This table holds calculated effective electron mass and net spin moment per atom for 6 crystals that contain gadolinium. I ran the calculations in VASP at the PBE level. The column with the mean atomic mass is taken from the formula, not from the calculations.

| crystal | electron mass (mₑ) | mean atomic mass (u) | net moment per atom (μB) |
|---|---|---|---|
| GdAlGa2O6 (Cm) | 0.30 | 42 | 0.70 |
| GdVO4 (I4_1/amd) | 1.10 | 45 | 1.17 |
| GdGa3O6 (R3) | 0.27 | 46 | 0.70 |
| GdScO3 (Pmm2) | 0.71 | 50 | 1.40 |
| GdGa2InO6 (Cm) | 0.25 | 51 | 0.70 |
| Gd2SeO2 (P-3m1) | 1.62 | 85 | 2.80 |

- The net spin moment per atom tends to grow with the effective electron mass, with some exceptions.
- I note GdVO4 and GdScO3 as one departure from the rule. The effective electron mass of GdVO4 (1.10 mₑ) is larger than that of GdScO3 (0.71 mₑ), and still its net spin moment per atom, 1.17 μB, is smaller than 1.40 μB.
- The effective electron mass ranges from 0.25 mₑ for GdGa2InO6 to 1.62 mₑ for Gd2SeO2.